### Computed ionisation energy and electron affinity of selected films that contain titanium

We computed the ionisation energy and electron affinity of 7 films that contain titanium with PBEsol in GPAW. The values are listed below. All structures were taken from an earlier relaxation with r2SCAN.

```
crystal         crystal structure    film  ionisation energy (eV)  electron affinity (eV)
CdTiO3(10-11)                 R-3  17.4 Å                    6.17                     3.5
TiRuTe(110)          half-Heusler   6.4 Å                    4.07                     3.9
TiRhAs(110)          half-Heusler   4.1 Å                    4.26                     4.0
HfTiO4(010)              P2_12_12   7.6 Å                    6.52                     4.0
ZrHfTi2O8(100)               Imm2  10.1 Å                    7.12                     5.4
TiO2(010)                    Pbca   9.2 Å                    7.89                     5.5
TiSiO4(010)                  Cmmm   6.3 Å                    7.69                     6.4
```

- Looking down the table, one sees that the electron affinity mostly follows the ionisation energy: crystals with a higher ionisation energy usually have a larger electron affinity.
- The trend does not hold for CdTiO3(10-11) and TiRuTe(110). Although CdTiO3(10-11) has the higher ionisation energy of the two (6.17 eV against 4.07 eV), its electron affinity is smaller than that of TiRuTe(110) (3.5 eV against 3.9 eV).
- The highest ionisation energy in the table belongs to TiO2(010), with 7.89 eV, and the lowest ionisation energy to TiRuTe(110), with 4.07 eV.